I ran PET-OMat-S calculations in UPET on 17 point defects in crystals that contain silicon to get their change in volume per atom and distance to the site's neighbours. The table gives the results.

\begin{tabular}{lrrrr}
\hline
crystal & crystal structure & defect & change in volume (\%) & mean distance to neighbours (Å) \\
\hline
BaSi2 & Pnma & Re-doped, cell of 24 atoms & -1.4 & 2.5480 \\
Pd2SiGe & Pmc2\_1 & C-doped, cell of 32 atoms & -1.3 & 2.6031 \\
NbSi2 & P6\_422 & W-doped, cell of 27 atoms & -1.0 & 2.6938 \\
TiSi5C6 & P3m1 & 20\% P & -0.9 & 1.8756 \\
Si3Ge & P3m1 & 25\% As & 0.0 & 2.4560 \\
Ir4SiGe3 & R3 & Al-doped, cell of 32 atoms & 0.1 & 2.8309 \\
Si3Ge3N8 & P-6 & 16.7\% Al & 0.2 & 1.8537 \\
ZrTiCoSi2 & I-4m2 & 11.1\% Ta & 0.4 & 2.5752 \\
SiSn7 & P-43m & P-doped, cell of 32 atoms & 0.5 & 2.7024 \\
W4Si7Ge & Amm2 & As-doped, cell of 24 atoms & 1.0 & 2.6882 \\
MgSiO3 & C2/c & 8.33\% N & 1.1 & 1.6932 \\
ZrSiC2 & P3m1 & As-doped, cell of 48 atoms & 2.8 & 2.3049 \\
WSiC2 & P6\_3mc & P-doped, cell of 32 atoms & 2.8 & 2.3526 \\
ZrHfSi2O8 & I-4m2 & Bi-doped, cell of 36 atoms & 3.8 & 2.0847 \\
Si2Ge5Sn & R3m & 25\% Sb & 4.4 & 2.7944 \\
CoSi2 & fluorite & 6.25\% Cd & 4.6 & 2.4782 \\
Si5Ge3 & P-43m & 20\% In & 9.0 & 2.5660 \\
\hline
\end{tabular}

The largest distance to the site's neighbours here belongs to Al-doped Ir4SiGe3, at 2.8309 Å. At the other end is MgSiO3 with 8.33% N, with 1.6932 Å. I see no clear relation between the change in volume per atom and the distance to the site's neighbours in this table.